Comparing band gap and effective hole mass across crystals that contain hafnium

The band gap and effective hole mass shown below were not measured but calculated, with vdW-DF-C09 in SIESTA 5.4.2, for 10 crystals that contain hafnium. Before these calculations, the crystal structures had already been relaxed with a different method, r2SCAN.

```
crystal            band gap (eV)  hole mass (mₑ)
Zr3HfO8 (Pmmm)             3.424           1.931
Hf3N4 (Fd-3m)              0.784           0.624
Hf5GeN8 (R-3m)             0.536           0.604
HfTi3O8 (Pmmm)             1.802           2.212
HfGe2N4 (spinel)           2.317           0.866
ZrHfPb2O6 (Amm2)           2.604           0.583
HfSn3O8 (Pmmm)             1.413           1.555
Hf2GeN4 (Imma)             0.827           0.558
HfPbO3 (Amm2)              2.600           0.572
BaSrHfTiO6 (Pmmm)          2.334           1.286
```

For these crystals, the band gap varies without any clear link to the effective hole mass. Reading down the column, we find that the effective hole mass is largest for HfTi3O8, at 2.212 mₑ, and smallest for Hf2GeN4, at 0.558 mₑ.